## Computed transverse speed of sound and shear modulus for crystals of four elements

Using MACE, the transverse speed of sound and shear modulus were calculated at the MACE-MPA-0 level for 16 crystals of four elements, and the values are summarised in the following table. Mean atomic masses were computed from the chemical formulae and do not depend on the calculations.

\begin{tabular}{lrrr}
\hline
crystal & mean atomic mass (u) & transverse speed of sound (km/s) & shear modulus (GPa) \\
\hline
AlCuAgPt (Pmmm) & 98.4 & 2.100 & 49 \\
ScInCdSe4 (P222) & 84.0 & 1.553 & 11 \\
Ga2In4As5P (Cm) & 83.7 & 2.201 & 25 \\
BaScSiGe (Amm2) & 70.8 & 2.178 & 20 \\
GaInAsN (Pc) & 68.4 & 2.125 & 26 \\
Ba3CaRu2S9 (P-3m1) & 62.8 & 1.822 & 14 \\
SrRu2PbO6 (Amm2) & 59.3 & 2.554 & 51 \\
KLiTa2O6 (Pmm2) & 50.4 & 3.481 & 78 \\
Zr3Ti3WN7 (Cm) & 49.9 & 3.607 & 99 \\
NaLaSn2O6 (P4/mmm) & 49.5 & 3.522 & 75 \\
Cr2AlWN4 (P3m1) & 46.4 & 3.754 & 122 \\
Y2GeSnO7 (Cm) & 43.7 & 2.710 & 35 \\
CaZnCu4O6 (Pmm2) & 38.0 & 2.344 & 30 \\
Si5Ge2SnC4 (R3) & 37.7 & 3.404 & 50 \\
Sc2B2S5O (C2) & 28.8 & 3.154 & 28 \\
BPS3O (P1) & 25.7 & 3.445 & 29 \\
\hline
\end{tabular}

A higher transverse speed of sound is, on the whole, accompanied by a higher shear modulus. The comparison of Sc2B2S5O with AlCuAgPt runs counter to this trend. Although Sc2B2S5O has the higher transverse speed of sound of the two (3.154 km/s against 2.100 km/s), its shear modulus is lower (28 GPa against 49 GPa). With transverse speeds of sound of 3.481 km/s and 3.445 km/s, KLiTa2O6 and BPS3O are nearly matched, but the shear modulus of KLiTa2O6 is 78 GPa and that of BPS3O is 29 GPa.